### A table of mean nearest-neighbour distance and density for crystals that contain ruthenium

For 19 crystals that contain ruthenium, we calculate the mean nearest-neighbour distance and density with WC, running the calculations in GPAW 26.7.0, and collect the results in the table below. We take the mean atomic mass straight from each formula rather than from the calculations.

```
crystal	structure	mean atomic mass (u)	mean nearest-neighbour distance (Å)	density (g/cm³)
RuO2	rutile	44.4	1.9313	7.2
SrRuO3	cubic perovskite	47.3	2.1161	6.6
RuSi	P2_13	64.6	2.3875	8.2
Ru2SiGe	P2_1	75.7	2.4167	9.2
RuAs2	Pnnm	83.6	2.4389	8.3
Al8CoCuRu2	P4/mmm	45.0	2.4663	4.6
CoRu	CsCl type	80.0	2.5082	10.9
Al2Ru	P4/mmm	51.7	2.5327	5.2
Al3CuRu2	P4/mmm	57.8	2.5496	7.2
Al3PtRu2	P4/mmm	79.7	2.5700	9.7
Co2RuMo	P4/mmm	78.7	2.5745	10.8
Al2Ru	I4/mmm	51.7	2.5903	6.2
LaRu2Ge2	I4/mmm	97.3	2.6090	8.7
TiRu2Mo	P4/mmm	86.5	2.6239	10.0
TiRu2W	P4/mmm	108.5	2.6293	12.5
Ru3W	P6_3/mmc	121.8	2.6764	14.5
HfInIrRu	F-43m	146.7	2.7757	14.8
HfRu	CsCl type	139.8	2.7859	13.9
ZrRu	CsCl type	96.1	2.8020	9.4
```

Crystals with a higher density mostly have a higher mean atomic mass as well. The trend does not hold for Co2RuMo and LaRu2Ge2. The density of Co2RuMo (10.8 g/cm³) exceeds that of LaRu2Ge2 (8.7 g/cm³), while the mean atomic mass of Co2RuMo (78.7 u) is lower than the 97.3 u of LaRu2Ge2. Why is LaRu2Ge2 less dense than Co2RuMo when its atoms are heavier? Its volume per atom of 18.5 Å³ exceeds the 12.2 Å³ of Co2RuMo, and since density is mean atomic mass divided by volume per atom, this accounts for it. A further counterexample comes from RuO2 and Al2Ru (P4/mmm). RuO2 carries the higher density (7.2 g/cm³ against 5.2 g/cm³), and still its mean atomic mass comes out lower, at 44.4 u compared with 51.7 u for Al2Ru (P4/mmm). Although its atoms are heavier, Al2Ru (P4/mmm) is less dense than RuO2. Density equals mean atomic mass over volume per atom, and each atom of Al2Ru (P4/mmm) occupies 16.7 Å³, compared with 10.3 Å³ in RuO2. That extra room explains the difference. The mean density reaches 6.6 g/cm³ in the 5 crystals that contain aluminium and 10.4 g/cm³ in the remaining crystals. The highest density belongs to HfInIrRu (14.8 g/cm³) and the lowest to Al8CoCuRu2 (4.6 g/cm³).